The following table collects calculated band gap and net spin moment per atom for 7 single layers that contain bromine. We obtain them with r2SCAN in GPAW 26.7.0.

```
crystal     band gap (eV)  net moment per atom (μB)
FeBr2                0.00                     1.333
CoBr2                1.51                     1.000
Cr2I2Br3Cl           1.76                     0.750
Cr2IBr3Cl2           1.99                     0.750
Cr2Br3Cl3            2.28                     0.750
Cr2I3Br3             1.63                     0.750
NiBr2                1.85                     0.667
```

The band gap ranges from 0.00 eV for FeBr2 to 2.28 eV for Cr2Br3Cl3. As a rule, the net spin moment per atom is smaller where the band gap is larger.

The tendency does not hold for Cr2Br3Cl3 and NiBr2. Although Cr2Br3Cl3 has a larger band gap (2.28 eV against 1.85 eV), its net spin moment per atom is larger than that of NiBr2 (0.750 μB against 0.667 μB). The mean band gap is 1.92 eV among the 4 crystals that contain chromium, compared with 1.12 eV among the others.